**Crystals that contain cobalt: Fermi velocity and maximum atomic spin moment**

The table below lists the Fermi velocity and maximum atomic spin moment of 17 crystals that contain cobalt, calculated with PBE in Quantum ESPRESSO 7.5. Each crystal structure had first been relaxed with PBEsol, and these calculations build on that. Keep in mind that the mean atomic mass comes straight from the formula, not from the calculations.

```
crystal	mean atomic mass (u)	mean Fermi velocity (×10⁵ m/s)	max. spin moment of an atom (μB)
Al3Co (R-3m)	34.97	5.16	0.600
CoMo (R-3m)	77.44	4.36	0.675
AlCo (R-3m)	42.96	3.54	0.729
TiAlCoIr (Pmmm)	81.50	3.14	0.860
NbCoSb (half-Heusler)	91.20	2.53	0.921
CoIrRu2 (P-6m2)	113.32	4.47	1.274
CoRu (CsCl type)	80.00	3.17	1.421
AlCo2Ir (Immm)	84.27	2.45	1.670
CoIr (P3m1)	125.58	3.49	1.709
AlCoCu (Pmmm)	49.82	4.68	1.762
Co2SO (P3m1)	41.48	2.38	1.775
CoAg (P3m1)	83.40	4.91	1.783
CoNiCuRu (F-43m)	70.56	1.52	2.006
Fe2CoNi (R-3m)	57.33	2.51	2.419
Fe2CoNi (P2/m)	57.33	2.80	2.506
Fe2CoNi (Pmmm)	57.33	3.05	2.564
AlFeCo2 (Heusler)	50.17	6.75	2.772
```

The largest maximum atomic spin moment belongs to AlFeCo2, and the smallest to Al3Co. No clear link between the Fermi velocity and the maximum atomic spin moment shows up in these results. Take NbCoSb and Fe2CoNi (R-3m): their Fermi velocity hardly differs (2.53 ×10⁵ m/s versus 2.51 ×10⁵ m/s), yet their maximum atomic spin moment is 0.921 μB and 2.419 μB. On average, the maximum atomic spin moment comes to 2.565 μB for the 4 crystals that contain iron and to 1.322 μB for the remaining ones.